We calculated the longitudinal speed of sound, Young's modulus and density of 13 crystals that contain nickel with r2SCAN, using VASP. The results are collected in the table.

<table>
<tr><th>crystal</th><th>structure</th><th>longitudinal speed of sound (km/s)</th><th>Young's modulus (GPa)</th><th>density (g/cm³)</th></tr>
<tr><td>NiHg3</td><td>Cu3Au type</td><td>2.588</td><td>24</td><td>14.555</td></tr>
<tr><td>Cd3Ni</td><td>Cu3Au type</td><td>3.756</td><td>79</td><td>9.330</td></tr>
<tr><td>NiTe2</td><td>Pa-3</td><td>4.056</td><td>97</td><td>7.965</td></tr>
<tr><td>ScNiBi</td><td>half-Heusler</td><td>4.559</td><td>151</td><td>8.645</td></tr>
<tr><td>LuNiP</td><td>half-Heusler</td><td>4.761</td><td>144</td><td>8.856</td></tr>
<tr><td>YNiSb</td><td>half-Heusler</td><td>5.045</td><td>151</td><td>7.044</td></tr>
<tr><td>AlNiCuIr</td><td>Pmmm</td><td>5.428</td><td>233</td><td>11.479</td></tr>
<tr><td>NiIr3Si8</td><td>Pm-3m</td><td>5.584</td><td>126</td><td>8.117</td></tr>
<tr><td>NiS</td><td>P4_2/mmc</td><td>5.607</td><td>74</td><td>4.829</td></tr>
<tr><td>NiIrSi4</td><td>P4/mmm</td><td>6.003</td><td>152</td><td>7.119</td></tr>
<tr><td>MnNi3</td><td>Cu3Au type</td><td>6.095</td><td>249</td><td>8.565</td></tr>
<tr><td>VNi2</td><td>Immm</td><td>6.495</td><td>241</td><td>8.372</td></tr>
<tr><td>TiNi3</td><td>Cu3Au type</td><td>6.577</td><td>272</td><td>8.132</td></tr>
</table>

No crystal in the table exceeds the Young's modulus of TiNi3, which is 272 GPa, and none falls below that of NiHg3, which is 24 GPa. On the whole, a higher longitudinal speed of sound goes together with a higher Young's modulus in this table. Compare NiS with ScNiBi. The longitudinal speed of sound of NiS is higher (5.607 km/s against 4.559 km/s), while its Young's modulus is lower (74 GPa against 151 GPa), contrary to the tendency.